## Volume per atom and density for a set of crystals that contain indium

For 8 crystals that contain indium, we calculated volume per atom and density with PBEsol, using the unnamed plane-wave code. The results are given in the following table. Note on the table: the mean atomic mass follows from the formula and is not an output of the calculations.

| crystal | volume per atom (Å³) | mean atomic mass (u) | density (g/cm³) |
|---|---|---|---|
| ScAlIn4As6 (P3m1) | 27.2 | 81.73 | 4.99 |
| InSn (P4/mmm) | 26.0 | 116.76 | 7.46 |
| Al6GaInAs8 (Imm2) | 23.4 | 59.11 | 4.19 |
| Mg4AlIn3 (R-3m) | 22.1 | 58.58 | 4.41 |
| Ga3In5Au4 (P-43m) | 21.8 | 130.93 | 9.96 |
| InAg (P2/m) | 19.8 | 111.34 | 9.32 |
| GaIn3N4 (P6_3mc) | 14.3 | 58.78 | 6.80 |
| TiIn2Co5N2 (I4/mmm) | 11.5 | 60.02 | 8.66 |

When the crystals are compared pairwise, the one with the higher mean atomic mass mostly has the higher density too. Not every pair follows the rule. For ScAlIn4As6 the mean atomic mass is 81.73 u and for GaIn3N4 it is 58.78 u, yet the density of ScAlIn4As6 (4.99 g/cm³) is lower than that of GaIn3N4 (6.80 g/cm³). ScAlIn4As6 has the heavier atoms, yet it is less dense than GaIn3N4. The explanation is the volume per atom: 27.2 Å³ for ScAlIn4As6 and 14.3 Å³ for GaIn3N4. Dividing mass by volume, the larger volume of ScAlIn4As6 gives it the lower density. A similar mean atomic mass does not imply a similar density here. For Mg4AlIn3 the mean atomic mass is 58.58 u and the density 4.41 g/cm³, for GaIn3N4 the mean atomic mass is 58.78 u and the density 6.80 g/cm³.